## Record of maximum zone-centre phonon frequency without LO shift, mean nearest-neighbour distance and density for crystals of space group R3m

Runs in UPET with PET-OMat-S gave the maximum zone-centre phonon frequency without LO shift, mean nearest-neighbour distance and density of the 11 crystals of space group R3m listed in the table.

```
crystal    max. phonon at Γ, no LO shift (cm⁻¹)  mean nearest-neighbour distance (Å)  density (g/cm³)
Ta2AlC                                    655.1                                 2.35             11.5
Ni2Cu4Pt                                  278.5                                 2.52             11.0
TaAlSiC                                   639.1                                 2.26              7.7
GeSnPb12                                  150.8                                 2.97              7.7
BaNiCu2                                   231.0                                 2.60              6.4
ScAuTe2                                   262.6                                 2.77              6.1
Si4Pb                                     463.8                                 2.42              4.4
CaMgFe4O8                                 634.0                                 2.01              4.2
LiYTe2                                    260.9                                 2.87              3.9
CaSiGe                                    319.4                                 2.70              3.3
NaYBr2Cl2                                 234.9                                 2.85              3.3
```

Crystals with a higher maximum zone-centre phonon frequency without LO shift mostly had a smaller mean nearest-neighbour distance. Ta2AlC and CaMgFe4O8 were one exception. Although Ta2AlC had the higher maximum zone-centre phonon frequency without LO shift (655.1 cm⁻¹, against 634.0 cm⁻¹ for CaMgFe4O8), its mean nearest-neighbour distance of 2.35 Å was larger than the 2.01 Å of CaMgFe4O8. ScAuTe2 and BaNiCu2 also went against the trend. ScAuTe2 had the higher maximum zone-centre phonon frequency without LO shift of the two (262.6 cm⁻¹ against 231.0 cm⁻¹), but its mean nearest-neighbour distance was larger, at 2.77 Å against 2.60 Å for BaNiCu2. The mean nearest-neighbour distance was largest for GeSnPb12 (2.97 Å) and smallest for CaMgFe4O8 (2.01 Å).